The table below lists the effective electron mass, longitudinal speed of sound and bulk modulus of 10 crystals of space group P-43m, calculated with PBE in the unnamed plane-wave code.

| crystal | electron mass (mₑ) | longitudinal speed of sound (km/s) | bulk modulus (GPa) |
|---|---|---|---|
| Na7LiSe4 | 0.240 | 4.09 | 24.78 |
| Na3Li5Se4 | 0.269 | 3.98 | 29.06 |
| Ag4SO | 0.372 | 3.11 | 55.77 |
| Li4Zn4As3P | 0.065 | 5.09 | 56.30 |
| Cu4SO | 0.589 | 4.23 | 85.60 |
| SiSn3C4 | 2.267 | 6.72 | 142.82 |
| Ti4Co4Sb3As | 2.391 | 5.86 | 145.42 |
| Ti4Co4SbAs3 | 3.127 | 6.20 | 155.45 |
| Ge3C5 | 0.341 | 8.90 | 205.71 |
| SnC7 | 0.484 | 10.06 | 264.52 |

The highest longitudinal speed of sound belongs to SnC7, and the lowest to Ag4SO. The bulk modulus mostly rises along with the longitudinal speed of sound. Na7LiSe4 does not fit this tendency. Its longitudinal speed of sound is higher than that of Ag4SO (4.09 km/s against 3.11 km/s), yet its bulk modulus is lower (24.78 GPa against 55.77 GPa).